## Volume per atom and effective electron mass computed for crystals of four elements

Calculations with r2SCAN in VASP 6.6.1 give the volume per atom and effective electron mass of the 9 crystals of four elements shown in the table.

| crystal | structure | volume per atom (Å³) | electron mass (mₑ) |
|---|---|---|---|
| HfGe2SnO8 | P2 | 10.591 | 0.31 |
| Ta3NbGa4O16 | C2 | 10.660 | 1.14 |
| YSc2In2N5 | Imm2 | 12.625 | 0.33 |
| Ba2InSbO6 | P4/mmm | 14.476 | 0.25 |
| Mg2GaAgS4 | Pmn2_1 | 22.111 | 0.24 |
| Mg3Zn3TeS5 | P3m1 | 22.565 | 0.23 |
| AlGaIn4P6 | Cm | 23.815 | 0.12 |
| Al3GaSb3P | Pm | 26.878 | 0.24 |
| In4GeP2Te | I-42m | 29.004 | 0.03 |

At one end of the volume per atom range stands In4GeP2Te with 29.004 Å³. At the other end stands HfGe2SnO8 with 10.591 Å³. In general, the larger the effective electron mass, the smaller the volume per atom, although the trend is not strict.

An exception: Al3GaSb3P has a larger effective electron mass than Mg3Zn3TeS5 (0.24 mₑ and 0.23 mₑ), but the volume per atom of Al3GaSb3P, 26.878 Å³, is larger than that of Mg3Zn3TeS5, 22.565 Å³. The 3 crystals that contain phosphorus have a mean volume per atom of 26.566 Å³. The others have a mean of 15.505 Å³.